## Computed elastic constant C33, elastic constant C12, elastic constant C13 and formation energy for crystals of space group P4/mmm

For 7 crystals of space group P4/mmm, the elastic constant C33, elastic constant C12, elastic constant C13 and formation energy were calculated with PBEsol in SIESTA and are given in the table.

| crystal | C33 (GPa) | C12 (GPa) | C13 (GPa) | formation energy (eV/atom) |
|---|---|---|---|---|
| ScAlN2 | 405 | 60 | 130 | -1.79 |
| BaNa4S2Cl2 | 35 | 16 | 17 | -1.57 |
| CaCuSe2 | 58 | 60 | 24 | -0.90 |
| Sr5AlCd4 | 47 | 33 | 28 | -0.26 |
| AgAu2Sn | 159 | 117 | 109 | -0.08 |
| CuAg | 156 | 83 | 129 | 0.12 |
| CuPbH4 | 95 | 90 | 43 | 0.40 |

The formation energy ranges from -1.79 eV/atom for ScAlN2 to 0.40 eV/atom for CuPbH4. A higher elastic constant C12 mostly goes with a higher formation energy in this table. ScAlN2 and Sr5AlCd4 are one exception to this tendency: ScAlN2 has the higher elastic constant C12 (60 GPa against 33 GPa), yet its formation energy is lower (-1.79 eV/atom against -0.26 eV/atom). The 3 crystals that contain copper have a mean formation energy of -0.13 eV/atom. The others have a mean formation energy of -0.93 eV/atom.